The formation energy, mean nearest-neighbour distance and band gap of 13 crystals of space group P3m1 are listed in the table below. All values were calculated with r2SCAN in GPAW 26.7.0.

| crystal | formation energy (eV/atom) | mean nearest-neighbour distance (Å) | band gap (eV) |
|---|---|---|---|
| IrPbAsP | −0.06 | 2.4141 | 0.000 |
| NbSi5C6 | −0.18 | 1.9104 | 0.000 |
| ZrV5CN5 | −1.06 | 2.0695 | 0.000 |
| La2MgAu2Sn | −0.76 | 2.9340 | 0.000 |
| NbW2C3 | 0.26 | 2.0055 | 0.000 |
| Nb2Ge3Pb4C3 | 0.65 | 2.4468 | 0.000 |
| Ge2SnC3 | 0.63 | 1.8978 | 0.305 |
| Si5Ge11 | 0.03 | 2.4176 | 0.435 |
| Zn2CdO3 | −1.42 | 1.9888 | 0.449 |
| MgCdHgS3 | −0.91 | 2.5027 | 1.202 |
| YScInN3 | −1.33 | 2.3182 | 1.559 |
| NaAgCl2 | −1.36 | 2.7849 | 2.553 |
| Sr2IBr2Cl | −2.29 | 2.9832 | 3.563 |

The 5 crystals that contain carbon have a mean band gap of 0.061 eV, compared with 1.220 eV for the remaining crystals. An inverse relation between band gap and formation energy is seen: the crystals with a larger band gap mostly show a lower formation energy. An exception to this tendency is provided by Si5Ge11 and ZrV5CN5: Si5Ge11 has the larger band gap of the two (0.435 eV against 0.000 eV), yet its formation energy (0.03 eV/atom) is higher than that of ZrV5CN5 (−1.06 eV/atom).